The table below lists the mean nearest-neighbour distance and bulk modulus of 11 crystals that contain arsenic, calculated with PBE+D3(BJ) in CP2K 2026.2.

| crystal | structure | mean nearest-neighbour distance (Å) | bulk modulus (GPa) |
|---|---|---|---|
| Ga4As3P | P-43m | 2.4165 | 70.7 |
| AlGaSbAs | Pm | 2.5334 | 60.1 |
| Al4Sb3As | Amm2 | 2.5721 | 56.7 |
| In2AsP | P-4m2 | 2.5910 | 52.7 |
| GaInSbAs | R3m | 2.6223 | 48.4 |
| In4SbAsP2 | P-42m | 2.6271 | 54.5 |
| CdSnAs2 | I-42d | 2.6467 | 52.3 |
| In4Sb2AsP | P-42m | 2.6722 | 49.0 |
| Ga2In2Bi3As | R3m | 2.7287 | 41.3 |
| CdSnAs2 | R-3m | 2.8357 | 69.4 |
| InAs | rock salt | 2.8406 | 69.9 |

Of the crystals in the table, InAs had the largest mean nearest-neighbour distance (2.8406 Å) and Ga4As3P the smallest mean nearest-neighbour distance (2.4165 Å). In this table, the bulk modulus and the mean nearest-neighbour distance showed no clear relation to each other.

Calculations of this kind do not show whether all of these crystals can be made, and some of them exist only on paper.